**Density, mean nearest-neighbour distance and formation energy of crystals of space group Cm**

The density, mean nearest-neighbour distance and formation energy of 10 crystals of space group Cm were calculated with PET-MAD-S 1.6 in UPET, and the results are collected in the following table. The mean atomic mass is included for reference. It is derived from the formula rather than from the calculations.

| crystal | density (g/cm³) | mean atomic mass (u) | mean nearest-neighbour distance (Å) | formation energy (eV/atom) |
|---|---|---|---|---|
| Zn3HgSe4 | 6.059 | 89.1 | 2.481 | −0.69 |
| Ti3NbSi8 | 4.472 | 38.4 | 2.480 | −0.53 |
| Ge3Sn | 5.374 | 84.1 | 2.524 | 0.04 |
| Si7C5 | 2.963 | 21.4 | 1.867 | 0.32 |
| Cd4TeSe3 | 5.556 | 101.8 | 2.683 | −0.71 |
| WMoBiP3 | 9.436 | 96.9 | 2.419 | −0.10 |
| Al2InSb2As | 4.683 | 81.2 | 2.573 | −0.32 |
| BaSr2CdSiGe4 | 5.279 | 82.6 | 2.789 | −0.48 |
| AlGaIn2B2As6 | 5.250 | 66.5 | 2.247 | −0.16 |
| Al8SiGe2C3 | 3.155 | 30.4 | 2.149 | 0.08 |

A larger mean nearest-neighbour distance is, for most entries, accompanied by a lower formation energy. The trend does not hold for Ge3Sn and Ti3NbSi8. Although the mean nearest-neighbour distance of Ge3Sn, 2.524 Å, is larger than that of Ti3NbSi8, 2.480 Å, the formation energy of Ge3Sn (0.04 eV/atom) is higher than that of Ti3NbSi8 (−0.53 eV/atom).

A further deviation concerns Al2InSb2As. Its mean nearest-neighbour distance is larger than that of Zn3HgSe4 (2.573 Å against 2.481 Å), but its formation energy is nevertheless higher, at −0.32 eV/atom compared with −0.69 eV/atom for Zn3HgSe4. The largest mean nearest-neighbour distance in the table belongs to BaSr2CdSiGe4 (2.789 Å), the smallest mean nearest-neighbour distance to Si7C5 (1.867 Å).

Not all of these crystals are necessarily makeable, and calculations of this kind do not decide the matter. Some exist only on paper.